Listed are 15 crystals that contain lead and their band gaps. The calculations used PW91 and were carried out in GPAW 26.7.0. The structures come from an earlier relaxation with PBE. The mean atomic mass is taken from the formula of each crystal. It is not a result of the calculations.

| crystal | structure | band gap (eV) | mean atomic mass (u) |
|---|---|---|---|
| SrZrHfPbO6 | Pm | 3.32 | 66.05 |
| HfTi2Pb3O9 | P-3m1 | 2.13 | 69.32 |
| PbIBr | P4/nmm | 1.51 | 138.00 |
| CsPbI3 | cubic perovskite | 1.43 | 144.16 |
| Pb2TeS | C2/m | 1.22 | 143.51 |
| Pb3Se2S | Immm | 0.48 | 135.27 |
| Pb4Se3S | Pm-3m | 0.28 | 137.22 |
| TiPbSO2 | P4/mmm | 0.25 | 63.83 |
| Si2Ge3Pb | C222_1 | 0.00 | 80.21 |
| WPb3S6 | Fm-3m | 0.00 | 99.78 |
| Ba2CaPbO | P4/mmm | 0.00 | 107.59 |
| PbBi | P4/mmm | 0.00 | 208.09 |
| V4Mn3PbO12 | Im-3 | 0.00 | 38.39 |
| Si2Ge2PbC | P3m1 | 0.00 | 70.11 |
| SnPbTeS | Pmmn | 0.00 | 121.39 |

Sorted by band gap, the crystals show no orderly pattern in their mean atomic masses.